## The density, transverse speed of sound and Young's modulus of crystals that contain copper from calculation

Here we turn to 10 crystals that contain copper. Their density, transverse speed of sound and Young's modulus, as listed in the table, come from calculations with BEEF-vdW performed in VASP. Unlike the other columns, the mean atomic mass requires no calculation, since it is fixed by the formula.

```
crystal	mean atomic mass (u)	density (g/cm³)	transverse speed of sound (km/s)	Young's modulus (GPa)
TiZnCu2Se2S2 (Fmm2)	58	4.50	2.09	53.58
BaSrCu2S2F2 (P4mm)	57	5.03	2.33	70.34
InCuSeS (Pmm2)	72	4.97	2.09	57.34
CuInS2 (P-4m2)	61	4.51	2.32	64.26
Ti3Cu (Pm-3n)	52	5.49	3.04	133.15
Al4Cu2AsPSe4 (C222)	55	4.03	2.79	81.05
Al2CuAgTe4 (I-4)	92	5.03	1.93	48.92
TaCuRu2 (Heusler)	112	12.68	2.44	203.56
TlCuS2 (P-4m2)	83	5.82	1.82	51.23
Hf3CuN4 (Pm-3m)	82	11.97	3.40	350.68
```

The table shows a general tendency for the Young's modulus to rise with the transverse speed of sound, even if individual crystals depart from it. A comparison of Ti3Cu with TaCuRu2 runs the other way. With 3.04 km/s against 2.44 km/s, the transverse speed of sound of Ti3Cu is higher, while its Young's modulus, 133.15 GPa against 203.56 GPa, is lower. A mean transverse speed of sound of 2.13 km/s holds for the 5 crystals that contain sulfur, and one of 2.72 km/s for all other entries. Within this set, Hf3CuN4 shows the highest transverse speed of sound and TlCuS2 the lowest.